The substitution energy, change in volume per atom and distance to the site's neighbours in the following table were computed in MACE 0.3.16 with MACE-MPA-0, for 17 manganese-doped crystals that contain silicon.

| crystal | crystal structure | defect | substitution energy (eV) | change in volume (%) | mean distance to neighbours (Å) |
|---|---|---|---|---|---|
| CoNi3Si8 | Pmmm | Mn-doped, cell of 24 atoms | 0.378 | 0.177 | 2.3525 |
| CoNiSi4 | P4/mmm | Mn-doped, cell of 24 atoms | 0.571 | -0.009 | 2.3460 |
| SiGe2C | P3m1 | Mn-doped, cell of 32 atoms | 1.507 | 0.335 | 2.1513 |
| V3Si | Pm-3n | Mn-doped, cell of 32 atoms | -0.022 | -0.582 | 2.7003 |
| Ni5Pt3Si8 | Pm | Mn-doped, cell of 32 atoms | 0.279 | 0.043 | 2.5494 |
| TaW2Si6 | C2/m | Mn-doped, cell of 27 atoms | 0.433 | -1.307 | 2.5690 |
| W2MoSi6 | C222 | Mn-doped, cell of 36 atoms | 0.636 | -0.865 | 2.5607 |
| CoNi2Si6 | Immm | Mn-doped, cell of 36 atoms | 0.893 | 0.548 | 2.3502 |
| NbNiSi | half-Heusler | Mn-doped, cell of 24 atoms | 0.022 | -0.453 | 2.4848 |
| CoSi | P2_13 | Mn-doped, cell of 32 atoms | 0.297 | 0.364 | 2.5343 |
| SiC | P6_3mc | Mn-doped, cell of 32 atoms | 2.400 | -0.102 | 1.9140 |
| SiS2 | I-42d | Mn-doped, cell of 24 atoms | 1.477 | 2.268 | 2.2125 |
| Ru4Si3Ge | R3 | Mn-doped, cell of 32 atoms | 0.073 | -0.641 | 2.7001 |
| Ni3Si | Cu3Au type | Mn-doped, cell of 32 atoms | 0.298 | 0.757 | 2.5054 |
| SiGe4 | I-4m2 | Mn-doped, cell of 30 atoms | 1.358 | 0.504 | 2.4361 |
| WSi2 | I4/mmm | Mn-doped, cell of 27 atoms | 0.432 | -1.205 | 2.5692 |
| Co3NiSi4 | R3 | Mn-doped, cell of 32 atoms | 0.070 | 0.248 | 2.5347 |

Looking down the columns, the crystals with the larger distance to the site's neighbours usually have the lower substitution energy. Compare Mn-doped WSi2 and Mn-doped NbNiSi: the distance to the site's neighbours is larger for Mn-doped WSi2 (2.5692 Å, against 2.4848 Å), but the substitution energy is higher (0.432 eV, against 0.022 eV). The same happens with Mn-doped TaW2Si6 and Mn-doped CoSi. Although Mn-doped TaW2Si6 has a larger distance to the site's neighbours than Mn-doped CoSi (2.5690 Å versus 2.5343 Å), it has a substitution energy of 0.433 eV, which is higher than the 0.297 eV found for Mn-doped CoSi. Mn-doped V3Si has the largest distance to the site's neighbours in the table, 2.7003 Å, and Mn-doped SiC the smallest, 1.9140 Å.